Below are work function and density of states near the Fermi level of 15 films with (001) faces that contain carbon. All values were calculated with PBEsol using GPAW. The crystal structures had been relaxed with PBE before these calculations.

| crystal | crystal structure | film | work function (eV) | DOS within 0.2 eV of the Fermi level (states/eV per atom) |
|---|---|---|---|---|
| HfC(001) | rock salt | 11.6 Å | 4.3 | 0.149 |
| Zr3Ta2C5(001) | – | 12 Å, Ta at the surface | 3.9 | 0.165 |
| ZrC(001) | – | 12 Å, Zr at the surface | 4.2 | 0.170 |
| Zr3Nb2C5(001) | – | 12 Å, Nb at the surface | 3.9 | 0.182 |
| Zr3Ti2C5(001) | – | 12 Å, Ti at the surface | 4.9 | 0.191 |
| HfTa2C3(001) | Immm | 19.2 Å | 4.3 | 0.284 |
| Ta2NbC3(001) | I4/mmm | 20.2 Å | 3.9 | 0.310 |
| Hf2Nb3C5(001) | – | 11 Å, Hf at the surface | 3.4 | 0.317 |
| TaNb2C3(001) | I4/mmm | 20.2 Å | 3.8 | 0.327 |
| TaC(001) | rock salt | 17.9 Å | 3.8 | 0.333 |
| NbC(001) | – | 11 Å, Nb at the surface | 3.8 | 0.370 |
| Ta2Nb3C5(001) | – | 11 Å, Ta at the surface | 3.8 | 0.400 |
| Ti2Nb3C5(001) | – | 11 Å, Ti at the surface | 4.0 | 0.421 |
| Nb3CN2(001) | Immm | 9.5 Å | 3.5 | 0.475 |
| Nb2VCN2(001) | I4/mmm | 20.0 Å | 3.3 | 0.547 |

Nb2VCN2(001) has the highest density of states near the Fermi level in the table, 0.547 states/eV per atom, and HfC(001) the lowest, 0.149 states/eV per atom. Crystals with a larger work function mostly have a lower density of states near the Fermi level. Counterexample: Ti2Nb3C5(001), work function 4.0 eV, density of states near the Fermi level 0.421 states/eV per atom, against Hf2Nb3C5(001), work function 3.4 eV, density of states near the Fermi level 0.317 states/eV per atom. The work function is larger for Ti2Nb3C5(001), the density of states near the Fermi level higher. For the remaining entries the mean density of states near the Fermi level is 0.358 states/eV per atom, against 0.177 states/eV per atom for the 4 that contain zirconium.